**Computed formation energy and Young's modulus for crystals of space group C2/m**

For each of 10 crystals of space group C2/m, the table shows the formation energy and Young's modulus. These are calculated values (MACE-MPA-0, MACE 0.3.16).

| crystal | formation energy (eV/atom) | Young's modulus (GPa) |
|---|---|---|
| Ni2Au | 0.16 | 140.9 |
| Co5NiIr2 | 0.04 | 328.9 |
| Fe3Co2 | -0.01 | 240.9 |
| MnFe3Ni8 | -0.06 | 250.4 |
| Hf4Al6CuAu | -0.49 | 210.8 |
| Eu3Zn6As4P2 | -0.71 | 82.8 |
| HfTi2Nb3C6 | -0.75 | 468.0 |
| Sc3InN4 | -1.40 | 316.4 |
| Sc5AlN6 | -1.78 | 367.0 |
| YAl2Cu3O6 | -2.24 | 157.5 |

Ni2Au has the highest formation energy in the table, at 0.16 eV/atom. YAl2Cu3O6 has the lowest formation energy, at -2.24 eV/atom. The Young's modulus does not follow the formation energy in any clear way. In the table, 3 crystals contain aluminium. Their mean formation energy is -1.50 eV/atom, compared with -0.39 eV/atom for the rest.